## Values of minimum direct gap and interlayer binding energy for sheets that contain indium

This table gives calculated minimum direct gap and interlayer binding energy for 9 sheets that contain indium. The calculations used PBE+D3(BJ) and were run in Quantum ESPRESSO 7.5.

```
crystal                            form  minimum direct gap (eV)  binding energy of the two layers (J/m²)
In2TeSe         turned 180°, Se over In                    0.891                                     0.30
InSe      turned 180°, Se over a hollow                    1.050                                     0.30
InTe         parallel, Te over a hollow                    1.057                                     0.30
GaInTeSe  turned 180°, Se over a hollow                    1.065                                     0.32
GaInSe2            parallel, Se over Ga                    1.081                                     0.30
GaInSeS             parallel, Se over S                    1.183                                     0.20
In2SeS           turned 180°, S over In                    1.247                                     0.29
InS           parallel, S over a hollow                    1.420                                     0.29
GaInS2     turned 180°, S over a hollow                    1.482                                     0.29
```

Crystals with a higher interlayer binding energy generally have a smaller minimum direct gap. The tendency does not hold for GaInTeSe and In2TeSe: GaInTeSe has the higher interlayer binding energy of the two, 0.32 J/m² against 0.30 J/m², but its minimum direct gap, 1.065 eV, is larger than that of In2TeSe, 0.891 eV. In the case of InS and GaInSeS, too, the expected relation does not hold. The interlayer binding energy of InS is higher (0.29 J/m² versus 0.20 J/m² for GaInSeS), but the minimum direct gap of InS is larger (1.420 eV versus 1.183 eV). The largest minimum direct gap belongs to GaInS2 (1.482 eV), the smallest to In2TeSe (0.891 eV).